**Calculated band gaps of crystals that contain silicon**

For 14 crystals that contain silicon, I ran revPBE+D3(BJ) calculations in CP2K 2026.2 and collected the band gaps in the table below. The structures used here were not relaxed with the same method. They had been relaxed with PBE first. A note on the mass column. No calculation is needed for it. It comes from the chemical formula alone.

```
crystal    structure  mean atomic mass (u)  band gap (eV)
Si2GeO6         C222                    25            4.6
Si5SnC6         P3m1                    28            1.0
SiSn             R3m                    73            0.0
SiO2              C2                    20            6.9
SnSiO4      I4_1/amd                    35            1.8
Si3N4           P31c                    20            4.8
Si2GeC           R3m                    35            0.0
Si4SnC5          R3m                    29            1.1
Si2Ge5Sn3        R3m                    78            0.0
SiGeCO6           P2                    23            4.3
Ba2Si           Pnma                   101            0.0
Si3N4         P6_3/m                    20            4.2
Si3P4          I-43d                    30            0.0
Si3P4           P6_3                    30            0.3
```

In this table, 4 crystals contain oxygen. Their mean band gap is 4.4 eV. The remaining crystals average 1.1 eV. Now compare mean atomic mass and band gap. Crystals with a higher mean atomic mass mostly have a smaller band gap. This is a tendency, not a strict rule. Not every pair follows the trend. For Si2GeO6 the mean atomic mass is 25 u and the band gap is 4.6 eV. For Si3N4 (P6_3/m) they are 20 u and 4.2 eV. So Si2GeO6 has the higher mean atomic mass, but its band gap is larger.